### Minimum optical phonon frequency, density, maximum zone-centre phonon frequency without LO shift and lattice parameter a of crystals with the cubic Laves structure

The minimum optical phonon frequency, density, maximum zone-centre phonon frequency without LO shift and lattice parameter a shown for these 17 crystals with the cubic Laves structure are calculated values, obtained with SevenNet-0 in SevenNet.

```
crystal  min. optical phonon at Γ (cm⁻¹)  density (g/cm³)  max. phonon at Γ, no LO shift (cm⁻¹)  a (Å)
ZrFe2                              136.1            7.694                                 295.2   7.05
ZrMn2                               97.3            7.674                                 252.0   7.03
ZrCo2                               95.8            8.359                                 235.9   6.93
MgCu2                               88.1            5.803                                 285.3   7.02
TaFe2                               83.6           12.438                                 268.7   6.79
ThNi2                               72.8           11.870                                 202.7   7.31
MgZn2                               62.1            5.090                                 257.9   7.40
MgRu2                               59.9            7.768                                 366.2   7.29
TaCo2                               57.1           13.011                                 310.7   6.73
NbCo2                               53.8            9.098                                 299.0   6.75
NaAu2                               42.9           10.992                                 190.8   7.96
Co2Mo                               40.3            9.669                                 396.5   6.65
ZrV2                                40.2            6.434                                 148.9   7.36
GdCd2                               30.3            8.526                                 151.9   8.41
KSn2                               -55.4            4.686                                  94.2   9.22
Co2W                               -96.4           13.720                                 402.3   6.64
KP2                               -474.6            2.922                                 207.7   7.72
```

Co2W has the smallest lattice parameter a in the set, 6.64 Å, while that of KSn2 is the largest, at 9.22 Å. A larger lattice parameter a generally goes with a lower maximum zone-centre phonon frequency without LO shift here, although individual crystals may not follow it. One pair that goes against it is MgRu2 and TaFe2. Although MgRu2 has the larger lattice parameter a, 7.29 Å compared with 6.79 Å, its maximum zone-centre phonon frequency without LO shift of 366.2 cm⁻¹ is higher than the 268.7 cm⁻¹ of TaFe2. Imaginary phonon frequencies appear in the table as negative numbers. Any such entry means the structure, as shown, is not stable.